For 9 crystals of space group Fm-3m, the densities of states near the Fermi level were calculated with LDA using SIESTA 5.4.2, and the results are given below. The crystal structures used here had been relaxed beforehand with PBEsol. No calculation is required for the mean atomic mass, which is fixed by the formula.

| crystal | DOS within 0.2 eV of the Fermi level (states/eV per atom) | mean atomic mass (u) |
|---|---|---|
| Fe3Si | 0.9 | 48.91 |
| Ba2CdNiC6 | 1.2 | 51.78 |
| BaSrRu2O6 | 0.8 | 52.31 |
| GaFe3 | 0.8 | 59.31 |
| Ba2CdOsC6 | 0.6 | 64.94 |
| Ba2CdPtC6 | 1.1 | 65.42 |
| InMo3 | 0.8 | 100.67 |
| InAg3 | 0.3 | 109.61 |
| InSn3 | 0.6 | 117.74 |

Among the listed crystals, the density of states near the Fermi level of Ba2CdNiC6 is highest and that of InAg3 is lowest, with 1.2 states/eV per atom and 0.3 states/eV per atom respectively. The density of states near the Fermi level and the mean atomic mass largely run in opposite directions: the higher the mean atomic mass, the lower the density of states near the Fermi level in most cases.

Against this tendency, the density of states near the Fermi level of Ba2CdPtC6 (1.1 states/eV per atom) is higher than that of BaSrRu2O6 (0.8 states/eV per atom), even though the mean atomic mass of Ba2CdPtC6 (65.42 u) is higher than that of BaSrRu2O6 (52.31 u). Of the crystals listed, 3 contain indium. Their mean density of states near the Fermi level is 0.6 states/eV per atom, against 0.9 states/eV per atom for the remaining entries.